Table of defect formation energy and maximum shift of a host atom for fluorine interstitials

Listed below are 9 fluorine interstitials with their defect formation energy and maximum shift of a host atom. All values were computed with SevenNet-l3i5 using SevenNet 0.13.0.

```
crystal     crystal structure                                                                      defect  defect formation energy (eV)  max. shift of a host atom (Å)
BaMg2Bi2                P-3m1  F interstitial, +1.5% biaxial strain in the (0001) plane, cell of 31 atoms                          -4.1                            0.3
Li4NF                  I4_1/a                                            F interstitial, cell of 25 atoms                          -3.7                            0.7
GaAl3As4                 Amm2                                            F interstitial, cell of 33 atoms                          -2.8                            0.3
BeCu2GeTe4                I-4                                            F interstitial, cell of 41 atoms                          -2.5                            0.8
Cu3N                ReO3 type                                            F interstitial, cell of 33 atoms                          -2.1                            0.1
GeBi2O5                Cmc2_1                                            F interstitial, cell of 33 atoms                          -1.1                            0.8
AlInO3               P6_3/mmc                                            F interstitial, cell of 31 atoms                          -0.9                            1.4
SiGeO4                     C2                                            F interstitial, cell of 37 atoms                          -0.6                            0.8
ZnF2                 P4_2/mnm                                            F interstitial, cell of 25 atoms                           4.8                            1.0
```

The defect formation energy and the maximum shift of a host atom broadly increase together across the table. An exception is the F interstitial in Cu3N. With a higher defect formation energy than the F interstitial in Li4NF (-2.1 eV and -3.7 eV), it has the smaller maximum shift of a host atom (0.1 Å and 0.7 Å).

Of all entries, the F interstitial in AlInO3 has the largest maximum shift of a host atom, at 1.4 Å. The F interstitial in Cu3N has the smallest, at 0.1 Å. For the 3 entries that contain oxygen, the mean maximum shift of a host atom comes to 1.0 Å. For the rest it is 0.5 Å.